**Computed elastic constant C12, maximum zone-centre phonon frequency without LO shift and elastic constant C33: crystals of space group P3m1**

This page collects calculated elastic constant C12, maximum zone-centre phonon frequency without LO shift and elastic constant C33 for 15 crystals of space group P3m1. The calculations were carried out in MACE at the MACE-MPA-0+D3(BJ) level.

```
crystal       C12 (GPa)  max. phonon at Γ, no LO shift (cm⁻¹)  C33 (GPa)
Si5SnC6          127.14                                   863      471.7
ScAlInN3         154.46                                   634      420.8
BaSiN2            72.93                                   998      207.8
CaZn2O3           90.92                                   544      175.8
GaBSbP            68.15                                   447      155.4
BaGeCO            47.06                                   450      117.2
Hg3SeS2           42.06                                   264       81.1
Mg2Hg4Te3Se3      38.18                                   282       59.4
Ge2SeS3           57.38                                   336       49.1
GaTlSeS           22.91                                   287       47.7
TiSn2SeS5         40.98                                   359       33.6
Zn2SbI            38.05                                   212       30.8
TiSn3Se5S3        37.67                                   319       28.4
LaAlTe3           17.42                                   358       28.2
In4I3Cl            4.07                                   155       15.1
```

When the crystals are compared by maximum zone-centre phonon frequency without LO shift, those with the higher values are mostly found to have a higher elastic constant C12 too. LaAlTe3 and Hg3SeS2 go against this. Although the maximum zone-centre phonon frequency without LO shift of LaAlTe3 (358 cm⁻¹) is higher than that of Hg3SeS2 (264 cm⁻¹), a lower elastic constant C12 is obtained for LaAlTe3: 17.42 GPa against 42.06 GPa. The mean maximum zone-centre phonon frequency without LO shift is 308 cm⁻¹ for the 6 crystals that contain selenium and 518 cm⁻¹ for all others.